# Sheets that contain phosphorus: mean nearest-neighbour distance and effective electron mass

All values in the table are calculated results: the mean nearest-neighbour distance and effective electron mass of 10 sheets that contain phosphorus, obtained with rev-vdW-DF2 in VASP.

```
crystal	form	mean nearest-neighbour distance (Å)	electron mass (mₑ)
CdPTe3	single layer	2.5434	0.118
As5P	single layer	2.4401	0.295
CdPSe3	single layer	2.3397	0.169
CrAgP2Se6	single layer	2.3271	0.511
SiP	single layer	2.2765	0.255
SnPS3	single layer	2.2210	0.767
MgSnP2S6	2 layers	2.1933	0.676
ZnPS3	single layer	2.1478	0.257
CrPS4	2 layers	2.1148	0.884
AsPO4	single layer	1.5945	1.668
```

- AsPO4 comes out with the largest effective electron mass in the table, 1.668 mₑ, while CdPTe3 has the smallest, 0.118 mₑ.
- When we compare the effective electron mass with the mean nearest-neighbour distance, we see that a larger effective electron mass usually comes with a smaller mean nearest-neighbour distance.
- This does not hold for As5P and SiP, though: the effective electron mass of As5P is larger (0.295 mₑ compared with 0.255 mₑ), yet its mean nearest-neighbour distance is larger than that of SiP (2.4401 Å compared with 2.2765 Å).